We calculated the transverse speed of sound, Poisson's ratio, elastic constant C12 and elastic constant C11 of 14 crystals of two elements with SevenNet-l3i5, using SevenNet, and the results are given below.

<table>
<tr><th>crystal</th><th>transverse speed of sound (km/s)</th><th>Poisson's ratio</th><th>C12 (GPa)</th><th>C11 (GPa)</th></tr>
<tr><td>Cr3Si (Fm-3m)</td><td>2.897</td><td>0.384</td><td>201.53</td><td>257.19</td></tr>
<tr><td>ScGa3 (Cu3Au type)</td><td>1.791</td><td>0.369</td><td>52.99</td><td>95.10</td></tr>
<tr><td>SiGe (zinc blende)</td><td>3.229</td><td>0.284</td><td>57.26</td><td>122.70</td></tr>
<tr><td>SiSn (P3m1)</td><td>2.227</td><td>0.329</td><td>39.69</td><td>85.75</td></tr>
<tr><td>MnSi (CsCl type)</td><td>3.204</td><td>0.328</td><td>140.68</td><td>207.51</td></tr>
<tr><td>Si11Pb (P3m1)</td><td>3.147</td><td>0.304</td><td>48.98</td><td>127.88</td></tr>
<tr><td>LuAl2 (cubic Laves)</td><td>2.390</td><td>0.306</td><td>61.33</td><td>128.05</td></tr>
<tr><td>CeO2 (fluorite)</td><td>3.080</td><td>0.329</td><td>98.55</td><td>318.46</td></tr>
<tr><td>IrRu (P-3m1)</td><td>2.399</td><td>0.367</td><td>270.83</td><td>463.08</td></tr>
<tr><td>NbN (rock salt)</td><td>2.487</td><td>0.422</td><td>190.59</td><td>523.35</td></tr>
<tr><td>Mo3Si (Pm-3n)</td><td>2.926</td><td>0.370</td><td>205.33</td><td>385.24</td></tr>
<tr><td>In2O3 (R-3c)</td><td>2.883</td><td>0.330</td><td>135.42</td><td>255.58</td></tr>
<tr><td>Al2O3 (R-3c)</td><td>6.050</td><td>0.243</td><td>149.80</td><td>438.69</td></tr>
<tr><td>FeSi2 (P4/mmm)</td><td>3.535</td><td>0.356</td><td>160.23</td><td>224.58</td></tr>
</table>

Crystals with a higher elastic constant C12 mostly had a higher elastic constant C11 as well. This did not hold for Cr3Si and Al2O3. Cr3Si had a higher elastic constant C12 (201.53 GPa, against 149.80 GPa for Al2O3), and yet its elastic constant C11 was lower: 257.19 GPa against 438.69 GPa. NbN had the highest elastic constant C11, 523.35 GPa, and SiSn the lowest, 85.75 GPa.